### Calculated volume per atom, linear thermal expansion coefficient at 300 K, formation energy and Fermi velocity of crystals that contain lithium

The following volume per atom, linear thermal expansion coefficient at 300 K, formation energy and Fermi velocity of 11 crystals that contain lithium come from calculations I ran in VASP with PBEsol.

<table>
<tr><th>crystal</th><th>volume per atom (Å³)</th><th>linear thermal expansion at 300 K (×10⁻⁶/K)</th><th>formation energy (eV/atom)</th><th>mean Fermi velocity (×10⁵ m/s)</th></tr>
<tr><td>LiZnCu2 (Heusler)</td><td>12.048</td><td>21</td><td>-0.0855</td><td>10.987</td></tr>
<tr><td>LiIn2Ru (Heusler)</td><td>16.593</td><td>13</td><td>-0.1611</td><td>6.456</td></tr>
<tr><td>LiIr (WC type)</td><td>13.143</td><td>10</td><td>-0.1954</td><td>4.380</td></tr>
<tr><td>LiCu2Si (Heusler)</td><td>11.496</td><td>18</td><td>-0.2533</td><td>10.698</td></tr>
<tr><td>LiCd (Fd-3m)</td><td>18.064</td><td>26</td><td>-0.2668</td><td>10.352</td></tr>
<tr><td>Li2InAg (F-43m)</td><td>17.026</td><td>23</td><td>-0.3099</td><td>10.422</td></tr>
<tr><td>LiAl2Ru (Heusler)</td><td>13.361</td><td>10</td><td>-0.4741</td><td>7.327</td></tr>
<tr><td>Li2AuGe (F-43m)</td><td>14.503</td><td>22</td><td>-0.5129</td><td>9.861</td></tr>
<tr><td>LiHfPd2 (Heusler)</td><td>15.586</td><td>10</td><td>-0.6043</td><td>5.915</td></tr>
<tr><td>LiMgPdSn (F-43m)</td><td>16.597</td><td>17</td><td>-0.6170</td><td>9.763</td></tr>
<tr><td>LiAl2Pt (Heusler)</td><td>13.751</td><td>12</td><td>-0.8355</td><td>10.006</td></tr>
</table>

As a rule, a higher Fermi velocity goes with a larger linear thermal expansion coefficient at 300 K in this table, with some exceptions. The tendency does not hold for LiZnCu2 and LiCd. Although LiZnCu2 has the higher Fermi velocity, 10.987 ×10⁵ m/s compared with 10.352 ×10⁵ m/s, its linear thermal expansion coefficient at 300 K of 21 ×10⁻⁶/K is smaller than the 26 ×10⁻⁶/K of LiCd. Li2AuGe and LiAl2Pt have nearly the same Fermi velocity (9.861 ×10⁵ m/s and 10.006 ×10⁵ m/s) but clearly different linear thermal expansion coefficient at 300 K (22 ×10⁻⁶/K and 12 ×10⁻⁶/K).